### Calculated elastic constant C44 and Debye temperature of crystals that contain nickel

We consider 13 crystals that contain nickel. Their elastic constant C44 and Debye temperature were calculated at the EAM level with LAMMPS and are listed in the table.

```
crystal           C44 (GPa)  elastic Debye temperature (K)
NiCu6Pt (P-6m2)        42.5                         330.18
CoNi2Cu (I-4m2)       111.8                         432.55
Co5Ni4Pt (P3m1)        59.0                         365.17
CoNiCu (P3m1)          60.0                         417.01
FeNi2Pt (R-3m)         50.0                         294.96
Al2Ni5Pt (R-3m)        34.7                         296.89
Fe6CoNi (P4/mmm)      116.4                         430.92
NiPd (P-3m1)           38.1                         304.70
NiCu2Ag (P4/mmm)       47.2                         227.14
NiMo3 (Fm-3m)         101.6                         426.65
CoNiPd2 (P3m1)         43.5                         318.88
Al3CoNi (R3m)          54.3                         489.48
Ni2PdPt (R3m)          52.8                         297.10
```

As a rule, though not without exceptions, the crystals with the higher elastic constants C44 also show the higher Debye temperatures. Compared with NiCu6Pt, FeNi2Pt has a higher elastic constant C44 (50.0 GPa versus 42.5 GPa) but a Debye temperature that is lower (294.96 K versus 330.18 K), contrary to the general tendency.

The values of the Debye temperature span a range between NiCu2Ag, at 227.14 K, and Al3CoNi, at 489.48 K. Taking only the 6 crystals that contain cobalt, the mean Debye temperature comes to 409.00 K. Over all other entries it is 311.09 K.